This table contains density and mean nearest-neighbour distance of 8 crystals that contain tellurium. The values come from SevenNet-0 calculations run in SevenNet. Unlike the other columns, the mean atomic mass does not come from the calculations but from the formula.

```
crystal      structure  density (g/cm³)  mean atomic mass (u)  mean nearest-neighbour distance (Å)
SnPb2Te2Se       P-3m1              7.3                144.55                                 3.17
PbBi2Te4         I-4m2              7.1                162.22                                 3.14
CdSn4Te4S          R3m              6.2                112.97                                 3.07
GeSnSb4Te8          Cm              5.7                121.37                                 2.87
Sc2Ge2Te5           Cm              5.4                 97.02                                 2.84
Ag2HgSnTe4        Pmm2              6.2                130.68                                 2.80
MnCdTe2             Cm              5.1                105.64                                 2.77
Mg2Zn2TeSe3       Fmm2              4.2                 67.99                                 2.55
```

Where the mean atomic mass is higher, the density is usually higher too. PbBi2Te4 and SnPb2Te2Se do not follow this tendency. PbBi2Te4 has the higher mean atomic mass (162.22 u against 144.55 u), but its density is lower (7.1 g/cm³ against 7.3 g/cm³). The conversion is fixed: mean atomic mass in u, divided by volume per atom in Å³, multiplied by 1.6605, yields the density in g/cm³.